Density, elastic constant C13 and elastic constant C44 of crystals of three elements

Below are the density, elastic constant C13 and elastic constant C44 of 6 crystals of three elements. All values were calculated with PBE, using VASP 6.6.1.

| crystal | density (g/cm³) | C13 (GPa) | C44 (GPa) |
|---|---|---|---|
| ZrSi5N8 (R-3m) | 4.33 | 105.11 | 167.7 |
| GaInN2 (P-4m2) | 6.39 | 114.37 | 100.9 |
| Sc3InN4 (P4/mmm) | 5.32 | 113.97 | 139.1 |
| LaYO3 (P3m1) | 6.02 | 78.98 | 62.4 |
| CaMg2Sb2 (P-3m1) | 3.82 | 20.90 | 26.7 |
| Ga5As2P3 (R3m) | 4.47 | 31.08 | 41.4 |

The density ranges from 3.82 g/cm³ for CaMg2Sb2 to 6.39 g/cm³ for GaInN2. In most cases, a crystal whose density is higher also has a higher elastic constant C13. An exception: LaYO3, with a higher density than ZrSi5N8 (6.02 g/cm³ against 4.33 g/cm³), has an elastic constant C13 of 78.98 GPa, which is lower than the 105.11 GPa of ZrSi5N8.